The table lists the longitudinal speed of sound, Poisson's ratio and minimum direct gap of 7 crystals that contain oxygen. I calculated all values with SCAN in VASP.

```
crystal           structure  longitudinal speed of sound (km/s)  Poisson's ratio  minimum direct gap (eV)
ZrSnO3     cubic perovskite                                6.80             0.30                      2.1
PbTiO3     cubic perovskite                                6.53             0.27                      2.0
MgZrAl2O6            P4/mmm                                9.10             0.26                      3.1
HfO2               P4_2/mnm                                6.43             0.29                      4.4
CaZrAl2O6            P4/mmm                                9.42             0.22                      2.8
ZnO             zinc blende                                6.37             0.35                      1.1
SrZrO3     cubic perovskite                                7.52             0.26                      4.2
```

Crystals with a higher longitudinal speed of sound mostly have a lower Poisson's ratio. The tendency does not hold for ZrSnO3 and PbTiO3. With 6.80 km/s against 6.53 km/s, ZrSnO3 has the higher longitudinal speed of sound, but its Poisson's ratio, 0.30, is higher than that of PbTiO3, 0.27. The mean Poisson's ratio is 0.26 for the 4 crystals that contain zirconium and 0.30 for all other crystals in the table. The Poisson's ratio is highest for ZnO (0.35) and lowest for CaZrAl2O6 (0.22).